Calculated electron affinity and mean nearest-neighbour distance of films with (11-20) faces that contain arsenic

The table below lists the electron affinity and mean nearest-neighbour distance of 9 films with (11-20) faces that contain arsenic, calculated with PBE in VASP.

```
crystal             crystal structure                   film  electron affinity (eV)  mean nearest-neighbour distance (Å)
GaIn2As2P(11-20)                 P3m1                  4.2 Å                   3.612                                 2.48
AlInAsP(11-20)                    R3m                  4.1 Å                   3.616                                 2.41
AlGa4As5(11-20)                   R3m                  4.1 Å                   3.662                                 2.43
Al8SbAs4P2N(11-20)                  –  8 Å, N at the surface                   3.936                                 2.30
In2AsP(11-20)                    P3m1                  8.6 Å                   4.036                                 2.58
CeAg2As2(11-20)                 P-3m1                  8.7 Å                   4.067                                 2.70
Ga2AsN(11-20)                     R3m                  7.3 Å                   4.435                                 2.07
In3SbAsN(11-20)                  P3m1                  6.3 Å                   4.492                                 2.45
Al3Ga2As2P3(11-20)                R3m                  5.9 Å                   4.975                                 2.39
```

The largest mean nearest-neighbour distance belongs to CeAg2As2(11-20), at 2.70 Å. The smallest belongs to Ga2AsN(11-20), at 2.07 Å. For these crystals, knowing the electron affinity tells you little about the mean nearest-neighbour distance.